# Table of mean nearest-neighbour distance and net spin moment per atom, crystals that contain carbon

The table lists mean nearest-neighbour distance and net spin moment per atom for 6 crystals that contain carbon, calculated with r2SCAN in the unnamed code. Mean atomic mass is not a calculated result. It follows from the formula.

| crystal | structure | mean nearest-neighbour distance (Å) | mean atomic mass (u) | net moment per atom (μB) |
|---|---|---|---|---|
| MnCO3 | R-3c | 1.47 | 22.99 | 0.000 |
| VSi3C4 | P3m1 | 1.89 | 22.91 | 0.107 |
| ErTaC2 | R-3m | 2.29 | 93.06 | 0.739 |
| K4MoCO6 | C2 | 1.92 | 30.03 | 0.167 |
| TiSi2GeSn2C2 | P3m1 | 2.20 | 54.76 | 0.297 |
| Co8BC3 | C2/m | 1.89 | 43.19 | 0.478 |

Crystals with a higher mean atomic mass mostly have a larger mean nearest-neighbour distance as well. The tendency does not hold for MnCO3 and VSi3C4. Despite a higher mean atomic mass (22.99 u against 22.91 u), MnCO3 has a smaller mean nearest-neighbour distance, 1.47 Å against 1.89 Å.

Similar mean atomic mass does not mean similar mean nearest-neighbour distance. MnCO3: 22.99 u, 1.47 Å. VSi3C4: 22.91 u, 1.89 Å. Mean nearest-neighbour distance ranges from 1.47 Å for MnCO3 to 2.29 Å for ErTaC2.